## Crystals that contain arsenic: transverse speed of sound, estimated Vickers hardness and elastic constant C44

Below are transverse speed of sound, estimated Vickers hardness and elastic constant C44 for 17 crystals that contain arsenic. Every value is a calculated result. The calculations used GFN1-xTB and were run in tblite.

| crystal | structure | transverse speed of sound (km/s) | estimated Vickers hardness (GPa) | C44 (GPa) |
|---|---|---|---|---|
| In5As4P | I-4 | 1.71 | 2.4 | 21.3 |
| In4As2PN | I-4 | 1.79 | 2.7 | 21.9 |
| In5As3P2 | R3m | 1.82 | 2.6 | 14.8 |
| Ga2InAs3 | P6_3mc | 2.14 | 3.7 | 18.6 |
| AlIn2AsP2 | I-4m2 | 2.28 | 3.4 | 26.4 |
| Ga3AlAs4 | P-4m2 | 2.33 | 3.9 | 30.6 |
| Ga5SbAs2P2 | R3m | 2.40 | 4.1 | 24.8 |
| Ga3BAs4 | P-43m | 2.50 | 4.8 | 37.5 |
| Ga2In3AsP4 | R3m | 2.53 | 4.4 | 26.7 |
| Al2Ga6As7P | P3m1 | 2.53 | 4.4 | 21.9 |
| Ga6SbAs2P3 | P3m1 | 2.53 | 4.4 | 24.5 |
| Ga4SbAsP2 | P-42m | 2.55 | 4.5 | 36.8 |
| Al4As3P | P-43m | 2.95 | 4.6 | 41.0 |
| Al2Ga3As2P3 | R3m | 3.02 | 5.2 | 30.5 |
| Al3AsP2 | P-4m2 | 3.52 | 5.3 | 45.6 |
| Al8AsP7 | R3 | 3.67 | 5.4 | 36.4 |
| B4AsP3 | I-42m | 6.09 | 20.1 | 156.7 |

Crystals with a higher estimated Vickers hardness mostly have a higher elastic constant C44 as well. Al2Ga6As7P and AlIn2AsP2 are an example of an exception. Although the estimated Vickers hardness of Al2Ga6As7P is higher, at 4.4 GPa against 3.4 GPa, its elastic constant C44 is lower, at 21.9 GPa against 26.4 GPa. Of all crystals in the table, B4AsP3 has the highest elastic constant C44, with 156.7 GPa. In5As3P2 has the lowest, with 14.8 GPa.